Listed below are 13 films with (11-20) faces together with their work function and net spin moment per atom, as obtained from calculations with r2SCAN in VASP. The crystal structures had been relaxed with PBE beforehand.

```
crystal	crystal structure	film	work function (eV)	net moment per atom (μB)
CrAgS2(11-20)	R3m	3.5 Å	5.129	0.8
LiCrSeS(11-20)	R3m	5.4 Å	4.848	0.8
Co2Ir(11-20)	CdI2 type	5.3 Å	4.666	1.5
CrSb(11-20)	NiAs type	6.0 Å	4.587	1.6
Co2Pd(11-20)	CdI2 type	3.9 Å	4.474	1.5
CoCu(11-20)	R-3m	7.5 Å	4.445	0.9
CoNiPd(11-20)	P3m1	5.3 Å	4.441	1.0
FePd(11-20)	R-3m	8.1 Å	4.330	1.7
AlCoAg(11-20)	P3m1	7.0 Å	4.291	0.6
FeCo(11-20)	WC type	6.2 Å	4.171	2.4
FeNi(11-20)	R-3m	3.8 Å	3.967	1.9
Ti5Se2S3(11-20)	–	8 Å, Se at the surface	3.888	0.4
PrHg2(11-20)	P6/mmm	5.1 Å	3.594	1.3
```

Within this set, the work function shows no evident dependence on the net spin moment per atom. The largest net spin moment per atom in the table belongs to FeCo(11-20) (2.4 μB), whereas the smallest net spin moment per atom is found for Ti5Se2S3(11-20) (0.4 μB). Taken as a group, the 3 crystals that contain iron have a mean net spin moment per atom of 2.0 μB, against 1.0 μB for the rest of the table.